Listed are 9 sheets that contain bismuth. For each, effective hole mass and ionisation energy were calculated with LDA, using CP2K.

```json
[
  {"crystal": "BiClO", "form": "2 layers", "hole mass (mₑ)": 0.75, "ionisation energy (eV)": 7.7},
  {"crystal": "GeBi2Te4", "form": "single layer", "hole mass (mₑ)": 0.55, "ionisation energy (eV)": 5.3},
  {"crystal": "BiSbTe3", "form": "3 layers", "hole mass (mₑ)": 0.46, "ionisation energy (eV)": 5.0},
  {"crystal": "Bi2Sb2Te5S", "form": "single layer", "hole mass (mₑ)": 0.42, "ionisation energy (eV)": 5.2},
  {"crystal": "SnBi2Te4", "form": "single layer", "hole mass (mₑ)": 0.31, "ionisation energy (eV)": 5.2},
  {"crystal": "Bi2Te2S", "form": "2 layers", "hole mass (mₑ)": 0.29, "ionisation energy (eV)": 5.3},
  {"crystal": "BiSbTeSe2", "form": "2 layers", "hole mass (mₑ)": 0.26, "ionisation energy (eV)": 5.4},
  {"crystal": "Sn2BiSb3Te8", "form": "2 layers", "hole mass (mₑ)": 0.26, "ionisation energy (eV)": 4.9},
  {"crystal": "InBiTe2Se", "form": "single layer", "hole mass (mₑ)": 0.23, "ionisation energy (eV)": 5.4}
]
```

The largest effective hole mass in the table is that of BiClO (0.75 mₑ), the smallest that of InBiTe2Se (0.23 mₑ). Across the listed crystals, ionisation energy and effective hole mass vary without a clear connection. GeBi2Te4 and BiSbTeSe2 have nearly the same ionisation energy (5.3 eV and 5.4 eV) but clearly different effective hole mass (0.55 mₑ and 0.26 mₑ).